Record of lattice parameter c, mean nearest-neighbour distance and band gap for crystals of space group C2

For 15 crystals of space group C2, the lattice parameter c, mean nearest-neighbour distance and band gap were calculated with rVV10 using the unnamed code. The results are tabulated below. The mean atomic mass was added from the formula and did not come from the calculations.

| crystal | c (Å) | mean atomic mass (u) | mean nearest-neighbour distance (Å) | band gap (eV) |
|---|---|---|---|---|
| Te5Se | 7.71 | 119 | 2.819 | 0.19 |
| Hf3Te2Se2S2 | 6.52 | 113 | 2.668 | 0.25 |
| TeSe | 7.56 | 103 | 2.690 | 0.27 |
| ZrHf2Te2Se2S2 | 6.50 | 103 | 2.672 | 0.18 |
| BiTeS2 | 7.02 | 100 | 2.650 | 0.32 |
| TiVP2Te6 | 7.40 | 93 | 2.547 | 0.00 |
| TeSe5 | 7.46 | 87 | 2.510 | 0.44 |
| TeSe11 | 5.25 | 83 | 2.485 | 0.47 |
| NbBr2O | 7.12 | 67 | 2.257 | 0.79 |
| VCrP2Se8 | 6.41 | 66 | 2.314 | 0.00 |
| AgBP2S6 | 6.52 | 37 | 2.059 | 1.05 |
| VCoP2S6 | 6.63 | 36 | 2.146 | 0.00 |
| VNiP2S6 | 6.61 | 36 | 2.162 | 0.00 |
| VFeP2S6 | 6.64 | 36 | 2.141 | 0.36 |
| VMnP2S6 | 6.72 | 36 | 2.164 | 0.90 |

Crystals with a larger mean nearest-neighbour distance mostly had a higher mean atomic mass as well. VNiP2S6 and AgBP2S6 were one exception. Although VNiP2S6 had the larger mean nearest-neighbour distance (2.162 Å, against 2.059 Å for AgBP2S6), its mean atomic mass of 36 u was lower than the 37 u of AgBP2S6. Some of these crystals exist only on paper. Calculations of this kind gave no indication whether all of them can be made.